### Computed maximum atomic spin moments, crystals of space group Pmmm

This table holds the maximum atomic spin moments of 13 crystals of space group Pmmm, calculated with LDA in FLEUR. I did not relax the structures with the method used for these numbers. They were relaxed with PBE first. The mean atomic mass column comes straight from the formula, not from the calculations.

```json
[
  {"crystal": "FePt3", "max. spin moment of an atom (μB)": 3.00, "mean atomic mass (u)": 160.27},
  {"crystal": "Ni2AuIr", "max. spin moment of an atom (μB)": 0.00, "mean atomic mass (u)": 126.64},
  {"crystal": "Ni2PdPt", "max. spin moment of an atom (μB)": 0.69, "mean atomic mass (u)": 104.72},
  {"crystal": "FeNiPdPt", "max. spin moment of an atom (μB)": 3.12, "mean atomic mass (u)": 104.01},
  {"crystal": "FePd3", "max. spin moment of an atom (μB)": 3.15, "mean atomic mass (u)": 93.78},
  {"crystal": "MnCoPd2", "max. spin moment of an atom (μB)": 3.46, "mean atomic mass (u)": 81.68},
  {"crystal": "Ni5Pt", "max. spin moment of an atom (μB)": 0.69, "mean atomic mass (u)": 81.42},
  {"crystal": "Fe3Mo3Ge2", "max. spin moment of an atom (μB)": 2.18, "mean atomic mass (u)": 75.08},
  {"crystal": "MnCoNiPd", "max. spin moment of an atom (μB)": 3.06, "mean atomic mass (u)": 69.75},
  {"crystal": "Ni7Pd", "max. spin moment of an atom (μB)": 0.68, "mean atomic mass (u)": 64.66},
  {"crystal": "Fe2CoCu", "max. spin moment of an atom (μB)": 2.46, "mean atomic mass (u)": 58.54},
  {"crystal": "TiCoCu2", "max. spin moment of an atom (μB)": 0.33, "mean atomic mass (u)": 58.47},
  {"crystal": "Fe2Co3Ni3", "max. spin moment of an atom (μB)": 2.61, "mean atomic mass (u)": 58.07}
]
```

The mean atomic mass and the maximum atomic spin moment do not appear to be related in any clear way here. Among the entries, 6 crystals contain iron. Their mean maximum atomic spin moment is 2.75 μB, while the others average 1.27 μB.